# Calculated mean nearest-neighbour distance and density of states near the Fermi level, crystals that contain ruthenium

The table lists mean nearest-neighbour distance and density of states near the Fermi level for 10 crystals that contain ruthenium. We compute all values with LDA in Quantum ESPRESSO.

```
crystal  structure  mean nearest-neighbour distance (Å)  DOS within 0.2 eV of the Fermi level (states/eV per atom)
NbRuO4        Cmmm                                 1.98                                                       0.67
TiRuCN      P4/mmm                                 2.05                                                       0.85
RuS2        rutile                                 2.29                                                       0.37
RuSi2     fluorite                                 2.42                                                       0.72
CuRu     CsCl type                                 2.50                                                       1.12
V7Ru         Im-3m                                 2.53                                                       1.31
CuRu       WC type                                 2.59                                                       1.18
RhRu2         C2/c                                 2.62                                                       0.84
TiNbRu4      F-43m                                 2.64                                                       1.14
AlRuMo2    Heusler                                 2.65                                                       1.21
```

V7Ru has the highest density of states near the Fermi level in the table, at 1.31 states/eV per atom, and RuS2 the lowest, at 0.37 states/eV per atom. The mean nearest-neighbour distance and the density of states near the Fermi level tend to rise together here: a larger mean nearest-neighbour distance usually comes with a higher density of states near the Fermi level.

Not every pair follows the pattern. For TiNbRu4 and V7Ru, the mean nearest-neighbour distances are 2.64 Å and 2.53 Å, so TiNbRu4 has the larger mean nearest-neighbour distance, yet the densities of states near the Fermi level are 1.14 states/eV per atom and 1.31 states/eV per atom, and the density of states near the Fermi level of TiNbRu4 is the lower one. Likewise, the comparison of RuSi2 with TiRuCN runs against the tendency. RuSi2 has the larger mean nearest-neighbour distance, 2.42 Å compared with 2.05 Å, but its density of states near the Fermi level of 0.72 states/eV per atom is lower than the 0.85 states/eV per atom we compute for TiRuCN.